For 17 aluminium-doped crystals, the table gives the substitution energy and density of states near the Fermi level as obtained from PBEsol calculations carried out with VASP.

| crystal | crystal structure | defect | substitution energy (eV) | DOS within 0.4 eV of the Fermi level (states/eV per atom) |
|---|---|---|---|---|
| Nb3Ga | Pm-3n | Al-doped, cell of 32 atoms | 0.10 | 1.25 |
| Th8Cd3Cu | P422 | Al-doped, cell of 24 atoms | -0.52 | 1.16 |
| Fe2CoNi2 | I4/mmm | Al-doped, cell of 25 atoms | -1.30 | 1.10 |
| FeCo2Ge | Heusler | Al-doped, cell of 32 atoms | -0.82 | 1.07 |
| Ti8Si7Ge | Pmmm | Al-doped, cell of 32 atoms | 0.28 | 0.60 |
| Ni4As3Se5 | R3 | Al-doped, cell of 24 atoms | 0.04 | 0.48 |
| CoCuSi2 | Pmc2_1 | Al-doped, cell of 32 atoms | 2.52 | 0.37 |
| Hf2SnC | P6_3/mmc | Al-doped, cell of 32 atoms | 0.22 | 0.34 |
| Pd2Si | P-62m | Al-doped, cell of 27 atoms | 0.21 | 0.26 |
| CdGeP2 | R3m | Al-doped, cell of 28 atoms | -1.05 | 0.25 |
| Si3Ge4C3 | R3m | Al-doped, cell of 30 atoms | -1.01 | 0.21 |
| W2MoSi4Ge2 | Cm | Al-doped, cell of 27 atoms | 0.19 | 0.20 |
| Li3Ga2 | R-3m | Al-doped, cell of 35 atoms | 0.37 | 0.18 |
| W3Si5Ge | Fmm2 | Al-doped, cell of 27 atoms | 0.16 | 0.18 |
| Si5Sn | P3m1 | Al-doped, cell of 36 atoms | 0.26 | 0.12 |
| In4Sb3As | P3m1 | Al-doped, cell of 32 atoms | -0.17 | 0.05 |
| Ga2SbAs | R3m | Al-doped, cell of 28 atoms | -0.16 | 0.04 |

The highest substitution energy in the table belongs to Al-doped CoCuSi2 (2.52 eV), the lowest to Al-doped Fe2CoNi2 (-1.30 eV). For these crystals, the substitution energy and the density of states near the Fermi level appear to be unrelated.